Computed bulk modulus, minimum direct gap, Debye temperature and shear modulus of crystals of space group Pm-3m

Each row is one of 6 crystals of space group Pm-3m. The columns hold the bulk modulus, minimum direct gap, Debye temperature and shear modulus. We calculated them in CP2K 2026.2 with PBE.

```json
[
  {"crystal": "Na4Br3Cl", "bulk modulus (GPa)": 19.91, "minimum direct gap (eV)": 4.205, "elastic Debye temperature (K)": 231.09, "shear modulus (GPa)": 12.45},
  {"crystal": "Li4Br3Cl", "bulk modulus (GPa)": 26.96, "minimum direct gap (eV)": 5.137, "elastic Debye temperature (K)": 296.96, "shear modulus (GPa)": 18.77},
  {"crystal": "Na3AuO", "bulk modulus (GPa)": 31.29, "minimum direct gap (eV)": 0.990, "elastic Debye temperature (K)": 252.29, "shear modulus (GPa)": 20.27},
  {"crystal": "Sr4Te3Se", "bulk modulus (GPa)": 36.11, "minimum direct gap (eV)": 2.054, "elastic Debye temperature (K)": 224.45, "shear modulus (GPa)": 23.58},
  {"crystal": "Pb4Se3S", "bulk modulus (GPa)": 47.83, "minimum direct gap (eV)": 0.165, "elastic Debye temperature (K)": 204.77, "shear modulus (GPa)": 28.20},
  {"crystal": "Pb4SeS3", "bulk modulus (GPa)": 50.52, "minimum direct gap (eV)": 0.409, "elastic Debye temperature (K)": 217.50, "shear modulus (GPa)": 29.56}
]
```

The shear modulus spans a range from 12.45 GPa for Na4Br3Cl to 29.56 GPa for Pb4SeS3. Sort the crystals by the shear modulus, and you get exactly the same order as by the bulk modulus. There is no exception. Among the crystals that contain selenium, 3 in all, the mean shear modulus is 27.11 GPa. Among the others it is 17.16 GPa.